This table holds calculated effective hole mass, volume per atom, density and formation energy for 7 crystals of four elements. The method was PBE+D3(BJ), and the program was CP2K 2026.2.

| crystal | hole mass (mₑ) | volume per atom (Å³) | density (g/cm³) | formation energy (eV/atom) |
|---|---|---|---|---|
| AlGa2In2P5 (R3m) | 0.21 | 22.5 | 4.1 | -0.363 |
| AuBiH4O4 (P2/m) | 0.64 | 11.7 | 6.7 | -0.815 |
| K4ZnCd3O6 (P1) | 0.69 | 17.7 | 4.4 | -1.254 |
| CdAg2SiSe4 (I-4) | 0.81 | 25.5 | 5.5 | -0.304 |
| Zn2SiSnN4 (Pc) | 0.92 | 12.0 | 5.8 | -0.444 |
| CsRbMg2Cl6 (P-6m2) | 1.80 | 27.7 | 2.9 | -2.091 |
| MgCdSn2O6 (R3) | 2.23 | 12.5 | 6.2 | -1.706 |

Crystals with a higher density mostly have a smaller volume per atom. The tendency fails for CdAg2SiSe4 and AlGa2In2P5: density 5.5 g/cm³ against 4.1 g/cm³, volume per atom 25.5 Å³ against 22.5 Å³. The crystal with the higher density, CdAg2SiSe4, has the larger volume per atom. The mean atomic mass of CdAg2SiSe4, 84 u, exceeds that of AlGa2In2P5, 55 u, enough to make CdAg2SiSe4 the denser of the two although its volume per atom is larger. Density ranges from 2.9 g/cm³ for CsRbMg2Cl6 to 6.7 g/cm³ for AuBiH4O4. The density averages 5.8 g/cm³ among the 3 crystals that contain oxygen and 4.6 g/cm³ among the rest.